This table covers 11 crystals that contain hafnium. For each it gives mean nearest-neighbour distance and density, as calculated with r2SCAN using the unnamed plane-wave code.

```
crystal    structure  mean nearest-neighbour distance (Å)  density (g/cm³)
HfTiWC         P-6m2                                 2.35            11.74
Hf3Nb2C5        R-3m                                 2.28            10.86
HfWC2           R-3m                                 2.22            14.25
HfNbPb2O6     P4/mmm                                 2.21             9.44
HfTi2TaN4       Pmm2                                 2.16            10.28
Hf3GeO8       P4/mmm                                 2.16             9.79
ZrHfNb2O8       C222                                 2.05             5.90
ZrHfH4         Fd-3m                                 2.04             8.48
Hf2GeSnO8       Imm2                                 1.97             8.03
MgHfTa2O8         P2                                 1.95             8.29
HfSiSn2O8       Cmmm                                 1.91             7.17
```

Crystals with a higher density mostly have a larger mean nearest-neighbour distance too. MgHfTa2O8 and ZrHfNb2O8 go against this. The density of MgHfTa2O8 is higher, 8.29 g/cm³ against 5.90 g/cm³. Yet its mean nearest-neighbour distance is smaller, 1.95 Å against 2.05 Å. The density ranges from 5.90 g/cm³ for ZrHfNb2O8 to 14.25 g/cm³ for HfWC2. Crystals that contain carbon, 3 of them, have a mean density of 12.28 g/cm³. The remaining ones have a mean of 8.42 g/cm³.

Whether every crystal here can be made is not shown by such calculations. Some exist only on paper.